I calculated the volume per atom and density of 13 crystals that contain aluminium with PBE in the unnamed plane-wave code. The results are in the table. Unlike the other columns, the mean atomic mass follows directly from the formula.

| crystal | structure | volume per atom (Å³) | mean atomic mass (u) | density (g/cm³) |
|---|---|---|---|---|
| Lu3AlAs4 | Pm-3m | 22.5 | 106 | 7.9 |
| AlGa3Sb4 | P3m1 | 30.0 | 90 | 5.0 |
| AlTlP | P6_3/mmc | 21.6 | 87 | 6.7 |
| Al4NiPd3 | P4/mmm | 14.0 | 61 | 7.2 |
| AlCu5 | Pmmm | 12.4 | 57 | 7.7 |
| AlCu5 | P6/mmm | 21.6 | 57 | 4.4 |
| AlNi3 | Fm-3m | 11.4 | 51 | 7.4 |
| Al4FeCo3 | P4/mmm | 11.6 | 43 | 6.1 |
| AlCl2F | P6/mmm | 20.6 | 29 | 2.4 |
| Al3C2 | R-3m | 11.5 | 21 | 3.0 |
| AlN | I-4m2 | 10.7 | 20 | 3.2 |
| Al2O3 | Immm | 9.2 | 20 | 3.7 |
| AlO2 | P4_2/nnm | 11.1 | 20 | 3.0 |

On the whole, the mean atomic mass is higher where the density is higher. An exception is AlNi3: its density is higher than that of AlGa3Sb4 (7.4 g/cm³ against 5.0 g/cm³), yet its mean atomic mass is lower (51 u against 90 u). Although its atoms are heavier, AlGa3Sb4 is less dense than AlNi3, because its volume per atom is larger: 30.0 Å³ against 11.4 Å³. Density is mean atomic mass over volume per atom, so the extra room outweighs the extra mass. The density is highest for Lu3AlAs4 (7.9 g/cm³) and lowest for AlCl2F (2.4 g/cm³).